# Mean nearest-neighbour distance, band gap and maximum zone-centre phonon frequency without LO shift across crystals of space group P-1

I ran HSE06+D3(BJ) calculations in the unnamed plane-wave code on 9 crystals of space group P-1, and the table below collects their mean nearest-neighbour distance, band gap and maximum zone-centre phonon frequency without LO shift.

```
crystal,mean nearest-neighbour distance (Å),band gap (eV),"max. phonon at Γ, no LO shift (cm⁻¹)"
H5C5N3O,1.142,3.77,3637.8
PH13C16O2,1.183,1.81,3264.3
H10C15O2,1.145,2.53,3257.8
PH2SeC8F3,1.342,2.01,3251.8
HgH4C3NF2,1.428,3.96,3246.3
SnAs2H22C16Br6F2,1.380,3.06,3236.2
HgH4C3I2N,1.554,3.25,3186.4
C8NCl4,1.449,1.85,2332.9
C4S3Br4,1.708,2.50,1463.5
```

I see a tendency for a larger mean nearest-neighbour distance to go with a lower maximum zone-centre phonon frequency without LO shift. It is not without exceptions. Compare PH13C16O2 with H10C15O2: PH13C16O2 has the larger mean nearest-neighbour distance (1.183 Å versus 1.145 Å), but a maximum zone-centre phonon frequency without LO shift (3264.3 cm⁻¹) that is higher than that of H10C15O2 (3257.8 cm⁻¹).

I find the highest maximum zone-centre phonon frequency without LO shift for H5C5N3O (3637.8 cm⁻¹) and the lowest for C4S3Br4 (1463.5 cm⁻¹). For the 3 entries that contain oxygen, the mean maximum zone-centre phonon frequency without LO shift comes to 3386.6 cm⁻¹. For the others it is 2786.2 cm⁻¹.